**Elastic constant C12 and elastic constant C44 for a set of crystals of three elements**

The table lists elastic constant C12 and elastic constant C44 for 8 crystals of three elements. All values were calculated with PBE in VASP.

```
crystal          structure  C12 (GPa)  C44 (GPa)
SnSiO3    cubic perovskite      166.7      192.8
SiSnC2               I-42d      103.1      166.8
Ga3InN4               P3m1       97.8       69.8
ScNiSb        half-Heusler       57.8       64.4
LaAsO4            I4_1/amd       32.5       39.3
Cd4TeSe3             P-43m       36.8       20.3
ZnHgS2                 R3m       39.9       20.1
Cd3Br4F2            I4/mmm       19.0        3.5
```

The highest elastic constant C12 is found for SnSiO3, with 166.7 GPa. The lowest is found for Cd3Br4F2, with 19.0 GPa. The elastic constant C12 and the elastic constant C44 tend to increase together in this table. Compare ZnHgS2 with LaAsO4. The elastic constant C12 is 39.9 GPa for ZnHgS2 and 32.5 GPa for LaAsO4. The elastic constant C44 is 20.1 GPa for ZnHgS2 and 39.3 GPa for LaAsO4, so ZnHgS2 has the lower elastic constant C44 despite its higher elastic constant C12.